**Calculated mean nearest-neighbour distance and density for a set of crystals of space group P3m1 that contain nitrogen**

The table below lists the mean nearest-neighbour distance and density of 15 crystals of space group P3m1 that contain nitrogen, calculated with PBEsol in GPAW. The mean atomic mass column needs no calculation, since it is fixed by the formula of each crystal.

| crystal | mean atomic mass (u) | mean nearest-neighbour distance (Å) | density (g/cm³) |
|---|---|---|---|
| ZrNb2VN4 | 48 | 2.1521 | 7.8 |
| ZrTaW4N6 | 91 | 2.1556 | 14.6 |
| HgSiN2 | 64 | 1.8536 | 8.6 |
| InTlN2 | 87 | 2.1824 | 8.8 |
| ZrHfN2 | 74 | 2.2596 | 10.7 |
| B2AsN | 28 | 1.7201 | 4.8 |
| ZrVN2 | 43 | 2.1407 | 7.0 |
| Al3In3P2N4 | 45 | 2.0936 | 4.7 |
| In6As3P2N | 82 | 2.4790 | 5.5 |
| NbMoCN | 54 | 2.1771 | 8.6 |
| TiNbCN | 42 | 2.1889 | 6.6 |
| Al2AsN | 36 | 2.0535 | 3.7 |
| GaAlN2 | 31 | 1.9170 | 4.6 |
| TiVCrN3 | 32 | 2.0474 | 6.1 |
| B3AsN2 | 23 | 1.6311 | 4.6 |

In6As3P2N has the largest mean nearest-neighbour distance in the set, at 2.4790 Å, while the smallest mean nearest-neighbour distance belongs to B3AsN2, at 1.6311 Å. Crystals with a larger mean nearest-neighbour distance tend to have a higher mean atomic mass as well, though not without exceptions.

The rule does not hold for every pair. Although TiNbCN has the larger mean nearest-neighbour distance (2.1889 Å, compared with 1.8536 Å for HgSiN2), its mean atomic mass of 42 u is lower than the 64 u of HgSiN2. Likewise, ZrHfN2 has a larger mean nearest-neighbour distance than ZrTaW4N6 (2.2596 Å and 2.1556 Å), and yet the mean atomic mass is lower for ZrHfN2, with 74 u as opposed to 91 u for ZrTaW4N6. Although the mean nearest-neighbour distance of ZrNb2VN4 (2.1521 Å) is close to that of ZrTaW4N6 (2.1556 Å), their mean atomic mass differs clearly, at 48 u and 91 u.